Table of electron affinity and minimum direct gap for films that contain hydrogen

Listed here are the electron affinity and minimum direct gap of 9 films that contain hydrogen, each value calculated with PBEsol in GPAW 26.7.0.

| crystal | crystal structure | film | electron affinity (eV) | minimum direct gap (eV) |
|---|---|---|---|---|
| NaBH4(001) | P4_2/nmc | 14.5 Å | 0.90 | 5.81 |
| Ca2HF3(010) | – | 7 Å, H at the surface | 1.05 | 4.65 |
| CsHF2(100) | I4/mcm | 6.1 Å | 1.18 | 6.43 |
| Sr3H2F4(111) | – | 10 Å, H at the surface | 1.24 | 4.71 |
| SrH2(001) | Pnma | 14.4 Å | 1.32 | 3.01 |
| NaHS(100) | P2_1/m | 11.3 Å | 2.00 | 2.98 |
| K2PtH4(100) | I4/mmm | 8.5 Å | 2.35 | 2.74 |
| NaAsHF5(001) | – | 8 Å, H at the surface | 2.57 | 5.65 |
| BaTlSiH(11-20) | P3m1 | 4.5 Å | 3.35 | 0.45 |

The electron affinity of BaTlSiH(11-20), 3.35 eV, is the largest in the table, and that of NaBH4(001), 0.90 eV, is the smallest. I find that a larger minimum direct gap usually goes with a smaller electron affinity here. I note NaAsHF5(001) and SrH2(001) as one departure from the rule. The minimum direct gap of NaAsHF5(001) (5.65 eV) is larger than that of SrH2(001) (3.01 eV), and still its electron affinity, 2.57 eV, is larger than 1.32 eV.